# Mean nearest-neighbour distance and net spin moment per atom of crystals that contain zinc

The table below lists the mean nearest-neighbour distance and net spin moment per atom of 9 crystals that contain zinc, all calculated with PBE in VASP.

```
crystal    structure  mean nearest-neighbour distance (Å)  net moment per atom (μB)
MnZnPb2O4     P4/mmm                                 2.10                     0.000
ZnCu2SiO4      P-3m1                                 1.87                     0.039
MgZn3CoO5       Imm2                                 2.14                     0.300
ZnFeRuGe      I4/mmm                                 2.53                     0.370
Li3Mn2Zn3       P4mm                                 2.66                     0.907
MnZnNi2         Pmmm                                 2.52                     1.086
MnZnTeSe        P3m1                                 2.76                     1.199
Mn2ZnPt         P4mm                                 2.64                     1.654
GdZn3           Pmmm                                 3.04                     1.946
```

Crystals with a larger mean nearest-neighbour distance mostly have a larger net spin moment per atom as well, though not in every case. Compare MnZnPb2O4 and ZnCu2SiO4: MnZnPb2O4 has a mean nearest-neighbour distance of 2.10 Å and ZnCu2SiO4 one of 1.87 Å, so MnZnPb2O4 has the larger mean nearest-neighbour distance. Its net spin moment per atom is smaller, though: 0.000 μB for MnZnPb2O4, 0.039 μB for ZnCu2SiO4. GdZn3 has the largest mean nearest-neighbour distance in the table at 3.04 Å, and ZnCu2SiO4 the smallest at 1.87 Å.